For 11 crystals that contain boron, the density of states near the Fermi level, degree of spin polarisation near the Fermi level and maximum atomic spin moment given below were calculated at the r2SCAN level using VASP. The geometries were not optimised in these runs but taken from relaxations performed with PBE.

```
crystal  structure  DOS within 0.2 eV of the Fermi level (states/eV per atom)  degree of spin polarisation (%)  max. spin moment of an atom (μB)
Mg2MnB6       C2/m                                                        0.2                             14.4                             3.432
MnCoB2       I-4m2                                                        0.5                              9.0                             2.355
Zr2CrB2     P4/mbm                                                        0.6                             65.7                             2.095
TiMn2B6       R-3m                                                        0.3                             38.6                             3.003
Mg2FeB6       C2/m                                                        0.3                             11.1                             2.792
MnMoB2      I4_1md                                                        0.4                              9.6                             2.740
FeMoB2      I4_1md                                                        0.4                             16.1                             2.157
FeBC         P-6m2                                                        0.2                             61.7                             2.862
CoNi3B2       Fmm2                                                        0.6                             16.4                             1.342
CrFeBP      Pmn2_1                                                        0.5                              5.2                             1.567
CoNiB2      P4/mmm                                                        0.3                             23.6                             0.723
```

- A larger maximum atomic spin moment is, for the most part, accompanied by a lower density of states near the Fermi level.
- The tendency does not hold for MnCoB2 and CoNiB2. Although MnCoB2 has a larger maximum atomic spin moment (2.355 μB, against 0.723 μB for CoNiB2), its density of states near the Fermi level of 0.5 states/eV per atom is higher than the 0.3 states/eV per atom of CoNiB2.
- Of the crystals listed, 3 contain cobalt. Their mean maximum atomic spin moment is 1.473 μB, while that of the others is 2.581 μB.